Calculated density, mean nearest-neighbour distance, band gap and formation energy of crystals of space group I4_1/amd

The table lists the density, mean nearest-neighbour distance, band gap and formation energy of 14 crystals of space group I4_1/amd. All values were calculated with WC in SIESTA.

| crystal | density (g/cm³) | mean nearest-neighbour distance (Å) | band gap (eV) | formation energy (eV/atom) |
|---|---|---|---|---|
| In2AgGe2 | 7.04 | 2.796 | 0.0 | 0.1693 |
| MgHfN2 | 8.60 | 2.193 | 0.7 | −1.8232 |
| HfCdN2 | 10.52 | 2.208 | 0.7 | −1.0571 |
| SiO2 | 3.82 | 1.768 | 5.8 | −2.7601 |
| NbBO4 | 5.22 | 1.570 | 2.6 | −2.7472 |
| TaO2 | 10.17 | 2.002 | 0.0 | −2.8094 |
| BaCu2O2 | 6.12 | 1.990 | 1.4 | −1.4145 |
| TiO2 | 3.90 | 1.930 | 2.0 | −3.3006 |
| ZrO2 | 4.77 | 2.069 | 3.8 | −3.6185 |
| CaCrO4 | 3.18 | 1.771 | 2.3 | −2.5273 |
| BaAg2O2 | 7.05 | 2.177 | 1.7 | −1.2395 |
| LiAg | 6.09 | 2.758 | 0.0 | −0.2087 |
| BaAu2O2 | 10.03 | 2.152 | 1.6 | −1.1937 |
| LiIn2Ge2 | 5.49 | 2.864 | 0.0 | 0.0345 |

Crystals with a larger band gap mostly have a smaller mean nearest-neighbour distance. Compare MgHfN2 and TaO2. MgHfN2 has a larger band gap, 0.7 eV against 0.0 eV. Yet its mean nearest-neighbour distance is larger, 2.193 Å against 2.002 Å.

The trend likewise fails for ZrO2 and TiO2. With 3.8 eV, ZrO2 has a larger band gap than TiO2 at 2.0 eV. But ZrO2 has a larger mean nearest-neighbour distance: 2.069 Å against 1.930 Å. Consider BaCu2O2 1.990 Å, BaAg2O2 2.177 Å, BaAu2O2 2.152 Å. One element goes down a group from each crystal to the next. The mean nearest-neighbour distance does not change in one direction.